Volume per atom and density computed for crystals of space group R-3m

We calculated the volume per atom and density of 15 crystals of space group R-3m with r2SCAN+SOC, using the unnamed plane-wave code, and the results are collected in the following table. The mean atomic mass was obtained from the formula and not from the calculations.

```
crystal	mean atomic mass (u)	volume per atom (Å³)	density (g/cm³)
SnPbSe2	121.0	28.205	7.1
Ag3P	88.6	26.747	5.5
Zr3Mo2	93.1	19.695	7.9
CuAgSn	96.7	19.258	8.3
Nb2V3Mo	72.4	15.595	7.7
Zn2InN	64.9	15.007	7.2
Ta2Al3Cu	84.4	14.841	9.4
V3Mo2	68.9	14.122	8.1
V2Ir3Ru3	122.7	13.624	15.0
InCu2N	64.0	13.490	7.9
ZrHfC2	73.4	12.761	9.6
ZrTiC2	40.8	11.618	5.8
GeB4	23.2	9.700	4.0
Ge2B13	19.1	9.320	3.4
WB3	54.1	9.134	9.8
```

Of all entries, SnPbSe2 shows the largest volume per atom, 28.205 Å³, and WB3 the smallest, 9.134 Å³. In general, a larger volume per atom is accompanied by a higher mean atomic mass.

Not all crystals follow this pattern. The volume per atom is larger for Ag3P (26.747 Å³) than for V2Ir3Ru3 (13.624 Å³), whereas the mean atomic mass of Ag3P (88.6 u) is lower than that of V2Ir3Ru3 (122.7 u). The mean volume per atom is 9.385 Å³ for the 3 crystals that contain boron and 17.080 Å³ for the rest of the set.